The table lists the change in volume per atom and distance to the site's neighbours of 21 zinc-doped crystals that contain arsenic, calculated with PBE in GPAW.

| crystal | crystal structure | defect | change in volume (%) | mean distance to neighbours (Å) |
|---|---|---|---|---|
| GaIn5As6 | Pm | Zn-doped, cell of 24 atoms | −2.1 | 2.497 |
| Ga4InAs5 | R3m | Zn-doped, cell of 30 atoms | −1.0 | 2.484 |
| Ga2InAs3 | P3m1 | Zn-doped, cell of 24 atoms | −0.9 | 2.484 |
| Ga3BiAs2 | Cm | Zn-doped, cell of 24 atoms | −0.7 | 2.572 |
| AlGaBAs3 | P3m1 | Zn-doped, cell of 36 atoms | −0.7 | 2.401 |
| Ga2SbAs | P3m1 | Zn-doped, cell of 36 atoms | −0.5 | 2.558 |
| Ga4CdAs4Se | R3m | Zn-doped, cell of 30 atoms | −0.5 | 2.479 |
| Ga6BiAs5 | Cm | Zn-doped, cell of 36 atoms | −0.4 | 2.477 |
| AlIn2AsP2 | P3m1 | Zn-doped, +1.5% biaxial strain in the (0001) plane, cell of 24 atoms | −0.3 | 2.496 |
| Al2Ga3As5 | Imm2 | Zn-doped, cell of 30 atoms | −0.3 | 2.473 |
| AlGa2As3 | Imm2 | Zn-doped, cell of 30 atoms | −0.3 | 2.469 |
| AlGa4As5 | R3m | Zn-doped, cell of 30 atoms | −0.3 | 2.470 |
| GaAs | wurtzite | Zn-doped, cell of 48 atoms | −0.3 | 2.466 |
| Al2In2AsP3 | R3m | Zn-doped, cell of 32 atoms | −0.2 | 2.454 |
| Al2AsP | P3m1 | Zn-doped, cell of 36 atoms | −0.2 | 2.440 |
| Al5Ga3As8 | P3m1 | Zn-doped, cell of 48 atoms | −0.2 | 2.478 |
| AlGaIn2As4 | Pmm2 | Zn-doped, cell of 32 atoms | −0.1 | 2.494 |
| Al4As3P | P-43m | Zn-doped, cell of 32 atoms | −0.1 | 2.454 |
| Al5GaAs6 | P3m1 | Zn-doped, cell of 36 atoms | −0.1 | 2.478 |
| NaMnAs | P4/nmm | Zn-doped, cell of 24 atoms | 0.7 | 2.585 |
| In2BAs2P | I-4m2 | Zn-doped, cell of 30 atoms | 2.4 | 2.576 |

Of the crystals in the table, Zn-doped NaMnAs has the largest distance to the site's neighbours at 2.585 Å, and Zn-doped AlGaBAs3 has the smallest, at 2.401 Å. Knowing the change in volume per atom of a crystal in this table says little about its distance to the site's neighbours. Taking the 11 crystals that contain aluminium as a group, their mean distance to the site's neighbours is 2.464 Å. The remaining crystals average 2.518 Å.